**Minimum direct gaps for a set of crystals of space group P4_2/mnm**

Table 1 lists the minimum direct gaps of 9 crystals of space group P4_2/mnm, calculated at the PBEsol level with FLEUR MaX-R8.1. Structural relaxation had been carried out beforehand with r2SCAN. Mean atomic masses were taken from the formulas and are not results of the calculations.

```json
[
  {"crystal": "BeO", "minimum direct gap (eV)": 7.1, "mean atomic mass (u)": 13},
  {"crystal": "AlN", "minimum direct gap (eV)": 3.8, "mean atomic mass (u)": 20},
  {"crystal": "ZrO2", "minimum direct gap (eV)": 3.6, "mean atomic mass (u)": 41},
  {"crystal": "MgTe", "minimum direct gap (eV)": 2.3, "mean atomic mass (u)": 76},
  {"crystal": "TiO2", "minimum direct gap (eV)": 1.8, "mean atomic mass (u)": 27},
  {"crystal": "AlP", "minimum direct gap (eV)": 1.7, "mean atomic mass (u)": 29},
  {"crystal": "AlAs", "minimum direct gap (eV)": 1.5, "mean atomic mass (u)": 51},
  {"crystal": "AlSb", "minimum direct gap (eV)": 1.0, "mean atomic mass (u)": 74},
  {"crystal": "Ga3Os", "minimum direct gap (eV)": 0.8, "mean atomic mass (u)": 100}
]
```

Among the crystals listed, the largest minimum direct gap is found for BeO, at 7.1 eV, while Ga3Os has the smallest, at 0.8 eV. Crystals with a larger minimum direct gap tend to have a lower mean atomic mass. Exceptions do occur. ZrO2 has a larger minimum direct gap than TiO2 (3.6 eV against 1.8 eV), yet its mean atomic mass is higher (41 u against 27 u). Moving down the group in the series AlN 3.8 eV, AlP 1.7 eV, AlAs 1.5 eV, AlSb 1.0 eV, the minimum direct gap falls at every step.